Calculated transverse speed of sound, minimum optical phonon frequency and maximum zone-centre phonon frequency without LO shift for crystals that contain sodium

We calculated the transverse speed of sound, minimum optical phonon frequency and maximum zone-centre phonon frequency without LO shift of 8 crystals that contain sodium with PBEsol, using VASP 6.6.1. The results are listed below.

| crystal | transverse speed of sound (km/s) | min. optical phonon at Γ (cm⁻¹) | max. phonon at Γ, no LO shift (cm⁻¹) |
|---|---|---|---|
| Na2InH4ClO4 (P4/nmm) | 2.13 | 54 | 3493.18 |
| Na3TaS4 (P-43m) | 1.43 | 42 | 427.76 |
| Na3AuO (Pm-3m) | 2.10 | 82 | 369.82 |
| Na3CaYSe4 (P-43m) | 1.73 | 41 | 262.65 |
| Na3CaLaSe4 (P-43m) | 1.48 | 49 | 255.38 |
| NaScCdHg (P4mm) | 1.65 | 72 | 176.69 |
| Na2Tl (P6/mmm) | 1.19 | −38 | 162.57 |
| NaHgSb (P6_3/mmc) | 1.40 | −57 | 151.62 |

Na2InH4ClO4 has the highest transverse speed of sound in the table, 2.13 km/s, and Na2Tl has the lowest transverse speed of sound, 1.19 km/s. There is a tendency for the transverse speed of sound to be higher when the minimum optical phonon frequency is higher. Na3CaLaSe4 and Na3CaYSe4 go against this tendency. Na3CaLaSe4 has the higher minimum optical phonon frequency (49 cm⁻¹ against 41 cm⁻¹), yet its transverse speed of sound is lower: 1.48 km/s against 1.73 km/s.

A negative frequency in the table stands for an imaginary frequency. It means that the structure is not stable in this form.